Crystals of space group R-3: shear modulus, density, electronic permittivity and bulk modulus

The shear modulus, density, electronic permittivity and bulk modulus shown below were not measured but calculated, with PBE in VASP, for 6 crystals of space group R-3.

<table>
<tr><th>crystal</th><th>shear modulus (GPa)</th><th>density (g/cm³)</th><th>electronic relative permittivity</th><th>bulk modulus (GPa)</th></tr>
<tr><td>La2AlGaO6</td><td>78.4</td><td>6.700</td><td>4.74</td><td>171</td></tr>
<tr><td>MgZrO3</td><td>70.2</td><td>4.576</td><td>4.10</td><td>144</td></tr>
<tr><td>Sc2SnPbO6</td><td>56.5</td><td>5.831</td><td>4.91</td><td>122</td></tr>
<tr><td>Ti2SnPbO6</td><td>34.3</td><td>5.400</td><td>6.18</td><td>90</td></tr>
<tr><td>ZnSnO3</td><td>34.2</td><td>6.458</td><td>4.87</td><td>142</td></tr>
<tr><td>ZnSnCl6</td><td>14.0</td><td>3.367</td><td>4.30</td><td>24</td></tr>
</table>

The density and the bulk modulus generally go up together here: where the density is higher, the bulk modulus is usually higher too. We should not expect the rule to hold for every pair. For Sc2SnPbO6 and MgZrO3, the density values are 5.831 g/cm³ and 4.576 g/cm³, so Sc2SnPbO6 has the higher one, but the bulk modulus values are 122 GPa and 144 GPa, and the bulk modulus of Sc2SnPbO6 is lower. Of all the crystals listed, La2AlGaO6 has the highest density (6.700 g/cm³) and ZnSnCl6 the lowest (3.367 g/cm³).